We calculate the density, Young's modulus and bulk modulus of 15 crystals of space group C2/m with MACE-MPA-0, using MACE, and collect the results in the table below.

```
crystal     density (g/cm³)  Young's modulus (GPa)  bulk modulus (GPa)
Co3Ni8Pt               10.2                    277              221.48
Zr2NbMoC4               7.3                    448              313.31
CoNi3                   8.9                    272              217.21
MnFeS2O8                3.3                     74               57.22
CaMgSe2                 3.2                     39               41.19
Hf2Ti2VN5               9.1                    326              238.22
NbW4Mo                 15.7                    350              335.99
Co2NiPdSi8              5.1                    121              164.67
VMnSi4                  5.0                    298              193.90
Hf3WO8                  9.2                    209              206.27
Ti3Al2Co2               5.2                    101              145.92
Sc2AlIn2N5              6.0                    271              183.68
HfGeO4                  6.7                     80              141.45
Sc3AlN4                 4.2                    361              219.84
Ag3AuSn4                8.6                     24               52.67
```

In general, a higher bulk modulus goes with a higher Young's modulus in this table. CoNi3 and VMnSi4 go against the tendency. The bulk modulus of CoNi3 is higher (217.21 GPa, compared with 193.90 GPa), and still its Young's modulus is lower: 272 GPa compared with 298 GPa. Hf2Ti2VN5 and Sc3AlN4 also break the trend: Hf2Ti2VN5 has the higher bulk modulus (238.22 GPa against 219.84 GPa), yet its Young's modulus is lower (326 GPa against 361 GPa). NbW4Mo has the highest bulk modulus in the table, 335.99 GPa, and CaMgSe2 has the lowest, 41.19 GPa.